The table below lists the work function and mean nearest-neighbour distance of 8 films with (110) faces, calculated with PBEsol in Quantum ESPRESSO.

```
crystal      crystal structure                     film  work function (eV)  mean nearest-neighbour distance (Å)
CrB(110)              I4_1/amd                    4.1 Å                 5.1                                 1.89
AlCo(110)                    –   8 Å, Al at the surface                 5.0                                 2.41
RuGe(110)            CsCl type                   10.6 Å                 4.9                                 2.54
Au7Pd2(110)                  –  13 Å, Pd at the surface                 4.7                                 2.74
Al3Cu(110)              P4/mmm                    7.9 Å                 4.5                                 2.59
Ag2Au7(110)                  –  13 Å, Ag at the surface                 4.4                                 2.82
Ta2Fe(110)                   –  14 Å, Fe at the surface                 4.2                                 2.59
Na3Bi(110)                   –  13 Å, Na at the surface                 3.5                                 3.20
```

Of all entries, CrB(110) shows the largest work function and Na3Bi(110) the smallest, with values of 5.1 eV and 3.5 eV. In general, a larger work function goes with a smaller mean nearest-neighbour distance, although the trend is not strict. The comparison of Au7Pd2(110) with Ta2Fe(110) departs from the trend: the work function is 4.7 eV for Au7Pd2(110) and 4.2 eV for Ta2Fe(110), but the mean nearest-neighbour distance is 2.74 Å and 2.59 Å, so Au7Pd2(110) has the larger value.